**The mean nearest-neighbour distance, effective electron mass and density of crystals of space group P6_3/mmc from calculation**

The table lists the calculated mean nearest-neighbour distance, effective electron mass and density of 11 crystals of space group P6_3/mmc, obtained with LDA in CP2K. Mean atomic masses are obtained from the formulas alone and are not results of the calculations.

```
crystal  mean nearest-neighbour distance (Å)  electron mass (mₑ)  density (g/cm³)  mean atomic mass (u)
MoSe2                                 2.5108                 0.5              7.1                 84.63
CsMgBr3                               2.8654                 0.3              4.4                 79.39
MoS2                                  2.3855                 0.5              5.2                 53.36
GaAgO2                                2.0055                 0.3              7.4                 52.40
GaS                                   2.3138                 0.6              4.1                 50.89
AlInS3                                2.3972                 0.1              4.0                 47.60
AlAgO2                                1.9440                 0.5              6.5                 41.71
GaCuO2                                1.8727                 0.5              6.4                 41.32
Si                                    2.3289                 0.3              2.4                 28.09
ScAlO3                                1.9824                 0.7              3.7                 23.99
NaAlO2                                1.9518                 0.4              3.2                 20.49
```

In general, the mean nearest-neighbour distance is larger for crystals whose mean atomic mass is higher. Compared with AlInS3, GaAgO2 has the higher mean atomic mass (52.40 u against 47.60 u), yet its mean nearest-neighbour distance is smaller, at 2.0055 Å against 2.3972 Å.